The following table reports calculated band gaps for 9 crystals of space group Cmmm that contain oxygen, obtained with G0W0@LDA in ABINIT 10.8.3. The crystal structures used in these calculations had been relaxed beforehand with PBEsol. The mean atomic mass listed in the table is not a calculated quantity but follows directly from the chemical formula.

```
crystal	band gap (eV)	mean atomic mass (u)
HfSnO4	4.25	60.2
HfSiO4	4.03	45.1
ZrSnO4	3.92	45.7
ZrTiO4	3.60	33.8
HfGeO4	3.58	52.5
ZrSiO4	3.39	30.6
ZrGeO4	3.13	38.0
TiGeO4	2.92	30.7
TiSiO4	2.88	23.3
```

The band gap ranges from 2.88 eV for TiSiO4 to 4.25 eV for HfSnO4. For the majority of entries, a crystal whose band gap is larger than that of another also has a higher mean atomic mass. Comparing HfSiO4 and HfGeO4 shows a deviation from this behaviour, since HfSiO4 combines a larger band gap (4.03 eV against 3.58 eV) with a mean atomic mass that is lower (45.1 u against 52.5 u). Along the series HfSiO4 4.03 eV, HfGeO4 3.58 eV, HfSnO4 4.25 eV, in which a single element is replaced by the next member down its group, the band gap does not change monotonically. A mean band gap of 3.95 eV is found for the 3 crystals that contain hafnium, and one of 3.31 eV for all others.